**Calculated transverse speed of sound and volume per atom for crystals that contain barium**

The table lists 11 crystals that contain barium with their transverse speed of sound and volume per atom, calculated with PET-OMat-S in UPET. Unlike the other columns, the mean atomic mass comes directly from the formula, not from the calculations.

```
crystal,transverse speed of sound (km/s),mean atomic mass (u),volume per atom (Å³)
BaAl9FeNi (P-6m2),3.907,41.2,18.22
BaSrLi2Bi2 (P-3m1),1.825,109.5,31.87
Ba2NbFeO6 (P4/mmm),3.767,51.9,13.98
Ba2PbP2 (Cmc2_1),1.597,108.8,33.09
Ba2SeS (P4/mmm),2.224,96.4,35.55
BaSnO3 (cubic perovskite),3.566,60.8,14.70
BaLaNi2S6 (Fm-3m),1.904,58.6,19.49
K3BaSe2I (P4/mmm),1.637,77.1,44.31
BaGa2 (P6/mmm),1.988,92.3,29.47
Ba4Y2ScGaSe10 (Cm),1.826,90.6,30.56
Ba2HfTiO6 (P4mm),3.580,59.7,14.15
```

Comparing any two crystals, the one with the higher transverse speed of sound usually has the smaller volume per atom. The tendency does not hold for Ba2SeS and Ba4Y2ScGaSe10. Although Ba2SeS has the higher transverse speed of sound, 2.224 km/s compared with 1.826 km/s, its volume per atom of 35.55 Å³ is larger than the 30.56 Å³ of Ba4Y2ScGaSe10. The highest transverse speed of sound belongs to BaAl9FeNi, at 3.907 km/s. The lowest belongs to Ba2PbP2, at 1.597 km/s.

Whether every crystal listed here can actually be made is not settled by these calculations, and some are purely hypothetical.